This table records the electron affinity, ionisation energy and band gap calculated for 14 films that contain magnesium. VASP was used with PBE throughout.

| crystal | crystal structure | film | electron affinity (eV) | ionisation energy (eV) | band gap (eV) |
|---|---|---|---|---|---|
| MgBeO2(11-20) | P3m1 | 4.5 Å | 2.2 | 5.46 | 3.26 |
| MgO(110) | – | 10 Å, Mg at the surface | 2.6 | 4.65 | 2.03 |
| MgTiN2(001) | Pnma | 3.6 Å | 2.7 | 4.65 | 1.95 |
| Mg3Zn2O5(010) | Immm | 8.6 Å | 2.8 | 5.18 | 2.35 |
| CaMgGe(110) | half-Heusler | 9.6 Å | 3.0 | 3.62 | 0.66 |
| Mg5ZnO6(100) | C2/m | 4.5 Å | 3.4 | 3.91 | 0.52 |
| MgSnO2(100) | P4/nmm | 9.3 Å | 3.7 | 4.92 | 1.22 |
| MgZn2CdTe4(010) | Cm | 11.2 Å | 3.7 | 5.35 | 1.64 |
| MgCoO2(100) | Pmn2_1 | 9.8 Å | 3.7 | 3.98 | 0.28 |
| Mg2ZnTe2S(11-20) | P3m1 | 8.7 Å | 3.8 | 5.72 | 1.96 |
| MgTiO3(11-20) | R-3 | 10.2 Å | 4.0 | 6.83 | 2.87 |
| MgTe(001) | – | 12 Å, Te at the surface | 4.3 | 5.05 | 0.74 |
| Mg2As2O7(110) | C2/m | 10.4 Å | 4.4 | 7.63 | 3.27 |
| MgHg2SeS2(11-20) | P3m1 | 8.5 Å | 4.6 | 5.85 | 1.24 |

No crystal in the table had an ionisation energy above that of Mg2As2O7(110), which was 7.63 eV, or below that of CaMgGe(110), which was 3.62 eV. In most cases, a higher ionisation energy went with a larger band gap. The tendency did not hold for MgHg2SeS2(11-20) and MgO(110). MgHg2SeS2(11-20) had an ionisation energy of 5.85 eV and a band gap of 1.24 eV, while MgO(110) had 4.65 eV and 2.03 eV, so the higher ionisation energy came with the smaller band gap.